Listed here are 9 crystals of two elements with their density and volume per atom, calculated with MACE-MPA-0 in MACE. The mean atomic mass follows directly from the formula and was not calculated.

| crystal | structure | mean atomic mass (u) | density (g/cm³) | volume per atom (Å³) |
|---|---|---|---|---|
| MoP | WC type | 63.5 | 7.43 | 14.2 |
| AlCo | P-3m1 | 43.0 | 5.41 | 13.2 |
| Bi2O3 | P2_1/c | 93.2 | 8.98 | 17.2 |
| Rb2Se | antifluorite | 83.3 | 3.02 | 45.8 |
| CrB | I4_1/amd | 31.4 | 6.34 | 8.2 |
| CuS | P4_2/mmc | 47.8 | 4.40 | 18.0 |
| TaAl | CsCl type | 104.0 | 10.13 | 17.0 |
| Mn3Si | Fm-3m | 48.2 | 7.36 | 10.9 |
| MoO2 | P4_2/mnm | 42.6 | 5.81 | 12.2 |

Rb2Se has the largest volume per atom, at 45.8 Å³, and CrB the smallest, at 8.2 Å³. In general, a larger volume per atom goes with a higher mean atomic mass, with some exceptions. An exception is AlCo. Its volume per atom is larger than that of Mn3Si (13.2 Å³ against 10.9 Å³), but its mean atomic mass is lower: 43.0 u against 48.2 u. Rb2Se and TaAl likewise depart from the trend. Of the two, Rb2Se has the larger volume per atom (45.8 Å³ and 17.0 Å³). The mean atomic mass of Rb2Se (83.3 u) is nonetheless lower than that of TaAl (104.0 u).